Films with (11-20) faces: surface energy and mean nearest-neighbour distance

Values for surface energy and mean nearest-neighbour distance of 17 films with (11-20) faces come from SevenNet-0 calculations run in SevenNet 0.13.0.

| crystal | crystal structure | film | surface energy (J/m²) | mean nearest-neighbour distance (Å) |
|---|---|---|---|---|
| GaIn2AsP2(11-20) | P3m1 | 4.1 Å | 0.42 | 2.46 |
| B4AsPN2(11-20) | R3m | 7.4 Å | -0.16 | 1.66 |
| GaBSb2(11-20) | R3m | 8.0 Å | 0.24 | 2.34 |
| RuMo(11-20) | WC type | 8.2 Å | 2.89 | 2.52 |
| MoP(11-20) | WC type | 6.5 Å | 1.52 | 2.41 |
| ScGaO3(11-20) | R3c | 10.5 Å | 1.23 | 1.93 |
| TiWC2(11-20) | P-6m2 | 3.6 Å | 2.02 | 2.01 |
| BaSi2(11-20) | P6/mmm | 6.2 Å | 0.37 | 2.75 |
| TaAlSiC(11-20) | R3m | 4.5 Å | 1.85 | 2.18 |
| MgZn3O4(11-20) | R3m | 6.5 Å | 0.99 | 1.93 |
| Nb2Al(11-20) | P6_3/mmc | 4.6 Å | 1.90 | 2.72 |
| Al2PN(11-20) | P3m1 | 3.5 Å | 0.52 | 1.91 |
| NaBiF4(11-20) | R-3m | 6.2 Å | 0.33 | 2.28 |
| ZrTiN2(11-20) | P-6m2 | 9.1 Å | 2.03 | 2.12 |
| ZnSiN2(11-20) | R3m | 4.6 Å | 1.14 | 1.76 |
| KCaCO3F(11-20) | P-6m2 | 5.2 Å | 0.42 | 1.79 |
| NiCu3(11-20) | R-3m | 5.0 Å | 1.64 | 2.43 |

BaSi2(11-20) has the largest mean nearest-neighbour distance (2.75 Å), B4AsPN2(11-20) the smallest (1.66 Å). The surface energy says little about the mean nearest-neighbour distance here.